### Crystals that contain magnesium: minimum direct gaps

We ran RPBE calculations in SIESTA on 16 crystals that contain magnesium, and what you see in the table are the resulting minimum direct gaps. One thing to keep in mind: the structures were relaxed beforehand with a different method, PBE. The mean atomic mass column is just worked out from the formula of each crystal.

| crystal | structure | minimum direct gap (eV) | mean atomic mass (u) |
|---|---|---|---|
| Mg2Cd2HgSe5 | P3m1 | 0.55 | 86.9 |
| MgZn4CdO6 | P3m1 | 0.60 | 41.2 |
| Mg2ZnCd4S7 | R-3m | 0.80 | 56.3 |
| Mg2Zn2HgTe5 | R3m | 0.89 | 101.8 |
| Mg2Cd2TeSe3 | P3m1 | 1.18 | 79.7 |
| MgZn6O7 | Cm | 1.25 | 37.8 |
| KMgAs | P4/nmm | 1.36 | 46.1 |
| MgCdSe2 | P6_3mc | 1.55 | 73.7 |
| Mg5HgO6 | P2/m | 1.71 | 34.8 |
| Mg3P2 | Ia-3 | 1.77 | 27.0 |
| Mg2In2O5 | P6_3/mmc | 1.78 | 39.8 |
| MgTi2O5 | Cmcm | 2.86 | 25.0 |
| Mg2GeSnO6 | R3 | 3.16 | 33.6 |
| MgTiO3 | R-3 | 3.58 | 24.0 |
| Mg5ZnO6 | P2/m | 3.75 | 23.6 |
| MgSiO3 | R3c | 5.08 | 20.1 |

If you sort by minimum direct gap, the mean atomic mass mostly goes down, so a larger minimum direct gap tends to come with a lower mean atomic mass. If you compare Mg2Cd2TeSe3 with MgZn4CdO6, it goes against the trend. Mg2Cd2TeSe3 has the larger minimum direct gap (1.18 eV against 0.60 eV), and still its mean atomic mass (79.7 u) is higher than that of MgZn4CdO6 (41.2 u).

The 5 crystals that contain cadmium have a mean minimum direct gap of 0.94 eV, and the rest have one of 2.47 eV. Among these crystals, MgSiO3 has the largest minimum direct gap, 5.08 eV, while Mg2Cd2HgSe5 has the smallest, 0.55 eV.